## Table of crystals with the cubic perovskite structure that contain oxygen with lattice parameter a, density and formation energy

Here are 11 crystals with the cubic perovskite structure that contain oxygen with their lattice parameter a, density and formation energy. These values come from MACE-MPA-0 calculations run in MACE. Keep in mind that the mean atomic mass comes from the formula, not from the calculations.

| crystal | mean atomic mass (u) | a (Å) | density (g/cm³) | formation energy (eV/atom) |
|---|---|---|---|---|
| AlSbO3 | 39.35 | 3.794 | 6.0 | -1.980 |
| BaSiO3 | 42.68 | 3.844 | 6.2 | -2.581 |
| MgTiO3 | 24.03 | 3.847 | 3.5 | -2.648 |
| PrGaO3 | 51.73 | 3.894 | 7.3 | -2.690 |
| SrTiO3 | 36.70 | 3.943 | 5.0 | -3.296 |
| LaScO3 | 46.37 | 4.073 | 5.7 | -3.491 |
| ScBiO3 | 60.39 | 4.087 | 7.3 | -2.194 |
| HfCdO3 | 67.78 | 4.089 | 8.2 | -2.416 |
| CaHfO3 | 53.31 | 4.103 | 6.4 | -3.406 |
| CaZrO3 | 35.86 | 4.161 | 4.1 | -3.224 |
| InPbO3 | 74.00 | 4.207 | 8.3 | -1.075 |

The highest density in the table belongs to InPbO3 (8.3 g/cm³). The lowest belongs to MgTiO3 (3.5 g/cm³). On the whole, density and mean atomic mass rise together here. Where the density is higher, the mean atomic mass is usually higher as well.

For AlSbO3 and LaScO3, the density is 6.0 g/cm³ and 5.7 g/cm³, and the mean atomic mass is 39.35 u and 46.37 u. Here the crystal with the higher density has the lower mean atomic mass, against the tendency. Why is LaScO3 less dense than AlSbO3 when its atoms are heavier? Each atom takes up more space, 13.5 Å³ against 10.9 Å³, and that more than makes up for the extra mass.